### Crystals of space group R-3m, calculated Fermi velocity and density of states near the Fermi level

Calculations with LDA in SIESTA gave the Fermi velocity and density of states near the Fermi level of 10 crystals of space group R-3m, which are listed here. The geometries used here had been relaxed with PBEsol. The mean atomic mass in the table is taken from the chemical formula, not from the calculations.

\begin{tabular}{lrrr}
\hline
crystal & mean Fermi velocity (×10⁵ m/s) & mean atomic mass (u) & DOS within 0.2 eV of the Fermi level (states/eV per atom) \\
\hline
LiMoO2 & 6.8 & 34 & 0.2 \\
Sr2N & 5.3 & 63 & 0.3 \\
Ga2TeS & 9.0 & 75 & 0.4 \\
Ti2AlN & 3.2 & 34 & 0.5 \\
In2TeS & 7.5 & 97 & 0.5 \\
NbCrN2 & 4.9 & 43 & 0.5 \\
Co2PF & 2.6 & 42 & 0.7 \\
VMoN2 & 4.2 & 44 & 0.8 \\
MnFe3 & 2.7 & 56 & 1.2 \\
NiPd & 2.8 & 83 & 1.6 \\
\hline
\end{tabular}

- The Fermi velocity ranges from 2.6 ×10⁵ m/s for Co2PF to 9.0 ×10⁵ m/s for Ga2TeS.
- Where the Fermi velocity is higher, the density of states near the Fermi level is usually lower.
- The tendency does not hold for Ga2TeS and LiMoO2. Although Ga2TeS has the higher Fermi velocity, 9.0 ×10⁵ m/s compared with 6.8 ×10⁵ m/s, its density of states near the Fermi level of 0.4 states/eV per atom is higher than the 0.2 states/eV per atom of LiMoO2.